### Crystals of four elements: band gap and effective electron mass

For 8 crystals of four elements, the band gap and effective electron mass were calculated with RPBE+D3 in GPAW 26.7.0 and are given in the table. Structures relaxed beforehand with PBE were used. Values of the mean atomic mass derive from the formula rather than from the calculations.

| crystal | band gap (eV) | electron mass (mₑ) | mean atomic mass (u) |
|---|---|---|---|
| ZnBeCdTe3 (P3m1) | 1.19 | 0.1 | 95 |
| CaZnCdTe3 (P3m1) | 0.96 | 0.1 | 100 |
| AlGaInP3 (P3m1) | 1.14 | 0.1 | 51 |
| K4BeAsP (R3m) | 1.18 | 0.3 | 39 |
| GaInCu2O4 (P-3m1) | 0.35 | 0.4 | 47 |
| GaInCu2O4 (P-6m2) | 0.34 | 0.5 | 47 |
| SiGe2SnO8 (P1) | 3.09 | 0.6 | 35 |
| LaLuAl2O6 (I-42m) | 3.95 | 0.7 | 46 |

A tendency is seen for the effective electron mass to be smaller in crystals whose mean atomic mass is higher. GaInCu2O4 (P-6m2) does not follow this tendency. Compared with K4BeAsP, it has the higher mean atomic mass (47 u against 39 u), but the larger effective electron mass (0.5 mₑ against 0.3 mₑ). The 4 crystals that contain oxygen have a mean effective electron mass of 0.6 mₑ, the others one of 0.1 mₑ.

Measured band gaps are usually larger than those calculated with RPBE+D3. It cannot be concluded from these calculations that all of the crystals can be made. Several exist only on paper.